**Volume per atom and maximum atomic spin moment for a set of crystals of space group R-3m**

The table lists the volume per atom and maximum atomic spin moment of 8 crystals of space group R-3m, calculated with PBE in GPAW.

```
crystal	volume per atom (Å³)	max. spin moment of an atom (μB)
NiCu	11.365	0.192
LaCeH6	10.412	0.881
CaNiO2	11.335	1.556
FeCo	11.497	2.515
FeNi4Ru3	12.251	2.523
Fe3Ni2	11.633	2.712
Fe5Pd3Pt2	14.330	3.068
MnSe	19.608	4.056
```

The largest volume per atom belongs to MnSe, at 19.608 Å³, and the smallest volume per atom to LaCeH6, at 10.412 Å³. As a tendency, the maximum atomic spin moment is larger where the volume per atom is larger. Compare NiCu and LaCeH6: NiCu has the larger volume per atom (11.365 Å³, 10.412 Å³), but the smaller maximum atomic spin moment (0.192 μB, 0.881 μB). The volume per atom of NiCu, 11.365 Å³, is close to that of FeCo, 11.497 Å³. The maximum atomic spin moment is not: 0.192 μB for NiCu, 2.515 μB for FeCo.